## Density of states near the Fermi level and work function of films with (110) faces from calculation

The table lists 12 films with (110) faces with their density of states near the Fermi level and work function, calculated with WC in Quantum ESPRESSO 7.5. Each crystal structure had been relaxed with PBE beforehand.

```
crystal,crystal structure,film,DOS within 0.2 eV of the Fermi level (states/eV per atom),work function (eV)
VB(110),–,"8 Å, V at the surface",0.767,4.38
MgPd(110),CsCl type,11.3 Å,0.405,4.17
WMo(110),–,"9 Å, W at the surface",0.748,4.93
Ta2NbC3(110),–,"10 Å, Nb at the surface",0.366,3.86
MnFeNi2(110),Pmmm,8.3 Å,0.722,4.69
LaPtGe(110),I4_1md,4.6 Å,0.576,3.11
LiMg2Ag(110),Heusler,9.4 Å,0.436,3.90
HfPdBi(110),I4mm,14.3 Å,0.717,4.05
Mo(110),–,"9 Å, Mo at the surface",0.969,4.72
NiPtRu2(110),P4mm,9.5 Å,1.290,5.16
HfTiCN(110),P4/mmm,6.7 Å,0.314,3.16
In3Pb2Te5(110),–,"11 Å, Pb at the surface",0.371,4.04
```

Comparing any two crystals, the one with the higher density of states near the Fermi level usually has the larger work function too. The tendency does not hold for LaPtGe(110) and In3Pb2Te5(110). Although LaPtGe(110) has the higher density of states near the Fermi level, 0.576 states/eV per atom compared with 0.371 states/eV per atom, its work function of 3.11 eV is smaller than the 4.04 eV of In3Pb2Te5(110). NiPtRu2(110) has the highest density of states near the Fermi level in the table, 1.290 states/eV per atom, and HfTiCN(110) the lowest, 0.314 states/eV per atom.